# Calculated density, mean nearest-neighbour distance, formation energy and density of states near the Fermi level of crystals that contain zirconium

The table below collects the calculated density, mean nearest-neighbour distance, formation energy and density of states near the Fermi level of 8 crystals that contain zirconium, obtained with PBEsol in VASP.

| crystal | density (g/cm³) | mean nearest-neighbour distance (Å) | formation energy (eV/atom) | DOS within 0.2 eV of the Fermi level (states/eV per atom) |
|---|---|---|---|---|
| ZrVH3 (Cmcm) | 5.632 | 1.84 | -0.3274 | 0.57 |
| Mg2Zr (cubic Laves) | 3.599 | 3.00 | 0.1751 | 1.71 |
| Zr3Hf2C2N3 (Immm) | 9.648 | 2.26 | -1.6225 | 0.25 |
| ZrPtGe2 (Pmc2_1) | 10.202 | 2.60 | -0.5496 | 0.49 |
| Zr3Nb3SnSb (R3) | 8.358 | 2.77 | -0.3130 | 1.37 |
| ZrCu2Pd (P4/mmm) | 9.144 | 2.68 | -0.1271 | 0.79 |
| ZrTaSi4 (Amm2) | 6.884 | 2.54 | -0.5514 | 0.44 |
| ZrAlN2 (R-3m) | 5.985 | 2.12 | -1.4747 | 0.25 |

At the top of the range in mean nearest-neighbour distance stands Mg2Zr with 3.00 Å, while ZrVH3, with 1.84 Å, sits at the bottom. As a rule, the density of states near the Fermi level tends to be higher where the mean nearest-neighbour distance is larger. An exception appears with Zr3Hf2C2N3 and ZrVH3. Although Zr3Hf2C2N3 has the larger mean nearest-neighbour distance (2.26 Å against 1.84 Å), its density of states near the Fermi level of 0.25 states/eV per atom is lower than the 0.57 states/eV per atom of ZrVH3.